Point defects in crystals that contain oxygen: maximum gap near the Fermi level, change in volume per atom and distance to the site's neighbours

For 15 point defects in crystals that contain oxygen we computed the maximum gap near the Fermi level, change in volume per atom and distance to the site's neighbours at the r2SCAN level in the unnamed code. The results are given in the following table.

| crystal | crystal structure | defect | max. gap near the Fermi level (eV) | change in volume (%) | mean distance to neighbours (Å) |
|---|---|---|---|---|---|
| Sc2O3 | R-3c | 3.57% Pb | 2.258 | 1.1 | 2.33 |
| Li2MnO3 | C2/m | P-doped, cell of 36 atoms | 0.852 | 5.5 | 2.29 |
| Li2AlGaO4 | C222_1 | Cd-doped, cell of 32 atoms | 3.752 | 5.0 | 2.26 |
| MgO | rock salt | Pt-doped, cell of 54 atoms | 1.737 | 1.5 | 2.24 |
| MgZn2O3 | Pmm2 | 12.5% Ag | 1.306 | 2.5 | 2.21 |
| ZnGa2O4 | spinel | Bi-doped, cell of 28 atoms | 2.108 | 6.7 | 2.20 |
| NaLiNb2O6 | R3 | H-doped, cell of 40 atoms | 3.221 | −0.2 | 2.19 |
| Zr3GeO8 | Cmmm | Sb-doped, cell of 48 atoms | 2.297 | 0.1 | 2.07 |
| KTaO3 | cubic perovskite | 16.7% N | 0.886 | 2.3 | 2.05 |
| MgZnO2 | P3m1 | 2.78% N | 1.195 | 0.2 | 2.00 |
| LiNbO3 | R3c | Ta-doped, cell of 70 atoms | 3.416 | 1.6 | 2.00 |
| Ta2O5 | C2/c | 25% Ir | 1.484 | −1.6 | 1.96 |
| SrTiO3 | cubic perovskite | Ge-doped, cell of 40 atoms | 2.313 | −1.0 | 1.91 |
| MoO3 | P2_1/c | Ir-doped, cell of 32 atoms | 0.203 | −3.0 | 1.87 |
| SiO2 | I-42d | 12.5% Li | 4.831 | 6.0 | 1.87 |

For the maximum gap near the Fermi level, the range runs from 0.203 eV for Ir-doped MoO3 up to 4.831 eV for SiO2 with 12.5% Li. In this table there is no clear relation between the maximum gap near the Fermi level and the change in volume per atom.